Here I have collected elastic constant C13, transverse speed of sound, density and elastic constant C12 for 9 crystals of space group P4/mmm. All values were calculated with PET-MAD-S 1.6, using UPET.

```
crystal	C13 (GPa)	transverse speed of sound (km/s)	density (g/cm³)	C12 (GPa)
Cs2ScAgCl6	10	1.889	3.536	18.47
SrMg2Al	28	2.768	2.549	21.97
Ge2TeSe	9	2.508	5.929	55.29
K2SnPbH6	6	1.888	3.943	5.30
NbMo3	96	2.820	9.747	131.68
CuSnPF	34	2.518	5.546	38.82
Sr2AsH	8	2.668	3.970	27.35
HfTa3C4	70	3.246	14.010	227.72
HfTi3C4	98	4.962	7.083	129.03
```

Broadly, a higher transverse speed of sound comes with a higher elastic constant C13 in this table, although the pattern is not strict. For Sr2AsH and Cs2ScAgCl6 the order is different: Sr2AsH has the higher transverse speed of sound (2.668 km/s versus 1.889 km/s), while its elastic constant C13 (8 GPa) is lower than that of Cs2ScAgCl6 (10 GPa). HfTi3C4 has the highest transverse speed of sound here, at 4.962 km/s, and K2SnPbH6 the lowest, at 1.888 km/s.